**Results for crystals of space group I-42d: elastic constant C13 and elastic constant C11**

The elastic constant C13 and elastic constant C11 given here for 8 crystals of space group I-42d were obtained by calculation, with LDA as the method and SIESTA 5.4.2 as the code. While the other values are calculated, the mean atomic mass is simply obtained from the chemical formula.

| crystal | C13 (GPa) | C11 (GPa) | mean atomic mass (u) |
|---|---|---|---|
| NaAlTe2 | 22.8 | 56 | 76.29 |
| NaGaSe2 | 30.3 | 71 | 62.66 |
| SiS2 | 39.9 | 65 | 30.74 |
| ZnSnAs2 | 49.0 | 91 | 83.48 |
| GaAuTe2 | 52.8 | 78 | 130.47 |
| AlAuTe2 | 54.6 | 79 | 119.79 |
| InAgSe2 | 57.8 | 75 | 95.16 |
| AgGaS2 | 67.8 | 99 | 60.43 |

Comparing the columns shows that a higher elastic constant C13 mostly accompanies a higher elastic constant C11, even if the pattern has exceptions. Not every pair fits the tendency. The elastic constant C11 of ZnSnAs2 (91 GPa) is higher than that of InAgSe2 (75 GPa), but the elastic constant C13 of ZnSnAs2, 49.0 GPa, is lower than the 57.8 GPa found for InAgSe2. Among all entries, AgGaS2 shows the highest elastic constant C11 and NaAlTe2 the lowest elastic constant C11, with values of 99 GPa and 56 GPa respectively.